Overview of defect formation energy and maximum atomic spin moment for point defects in crystals that contain tin

The table below gives the defect formation energy and maximum atomic spin moment of 10 point defects in crystals that contain tin, all calculated with PBEsol in VASP.

| crystal | crystal structure | defect | defect formation energy (eV) | max. spin moment of an atom (μB) |
|---|---|---|---|---|
| Si3Sn3N8 | C2 | N vacancy (site 1 of 4), cell of 27 atoms | 1.968 | 0.14 |
| Si5Ge4Sn3 | P3m1 | Si vacancy (site 4 of 5), cell of 35 atoms | 2.792 | 0.01 |
| Cd2SnO4 | Pbam | Cd-on-Sn antisite, cell of 28 atoms | 5.091 | 0.25 |
| LiAlSn2O6 | R3 | Li vacancy, cell of 39 atoms | 5.517 | 0.15 |
| SiGe3Sn2N8 | C2/m | Ge vacancy (6-fold site), cell of 27 atoms | 6.852 | 0.39 |
| SiSn3C4 | P-43m | Si vacancy, cell of 31 atoms | 8.348 | 0.21 |
| Ge3Sn3N8 | Pm | Ge vacancy (site 1 of 3), cell of 27 atoms | 8.906 | 0.68 |
| TiSnO4 | Pmn2_1 | Sn vacancy, cell of 23 atoms | 11.477 | 0.55 |
| Mg4Si2GeSnN8 | P1 | Si vacancy (site 1 of 2), cell of 31 atoms | 11.800 | 0.49 |
| HfSnO4 | Cmmm | Sn vacancy, +3% biaxial strain in the (001) plane, cell of 23 atoms | 11.917 | 0.64 |

If you compare two crystals, the one with the larger maximum atomic spin moment usually has the higher defect formation energy as well. There are exceptions, such as the Ge vacancy in Ge3Sn3N8 compared with the Si vacancy in Mg4Si2GeSnN8. The maximum atomic spin moment is larger for the Ge vacancy in Ge3Sn3N8, at 0.68 μB rather than 0.49 μB, and yet the defect formation energy is lower, at 8.906 eV rather than 11.800 eV.

For clarity, the defects are neutral and their energies assume atoms are exchanged with the pure elements.